### Crystals of space group I4mm, calculated formation energy, mean nearest-neighbour distance and density

The table holds formation energy, mean nearest-neighbour distance and density for 12 crystals of space group I4mm. The values come from r2SCAN calculations run in VASP.

| crystal | formation energy (eV/atom) | mean nearest-neighbour distance (Å) | density (g/cm³) |
|---|---|---|---|
| HfMoO5 | -2.675 | 1.86 | 4.426 |
| Hg2ICl | -0.543 | 2.56 | 7.000 |
| SrPtSi3 | -0.690 | 2.59 | 6.581 |
| PdPt3SiGe3 | -0.418 | 2.49 | 12.474 |
| Zr3HfSi4O4 | -1.960 | 2.24 | 6.622 |
| ZrTi2CN2 | -1.663 | 2.12 | 5.847 |
| Ni6SbS2 | -0.252 | 2.28 | 7.576 |
| BaCa2PbBiSbS | -1.199 | 2.91 | 5.420 |
| CdCu2GeO4 | -0.838 | 2.01 | 6.389 |
| ScInBiN3 | -0.300 | 2.25 | 8.084 |
| Hg2IF | -0.789 | 2.37 | 7.412 |
| Hg2IBr | -0.507 | 2.63 | 7.257 |

Density and formation energy tend to rise together in this table. An exception: PdPt3SiGe3, with density 12.474 g/cm³, has a formation energy of -0.418 eV/atom, while Ni6SbS2, with density 7.576 g/cm³, has -0.252 eV/atom. So PdPt3SiGe3 has the higher density, but its formation energy is lower.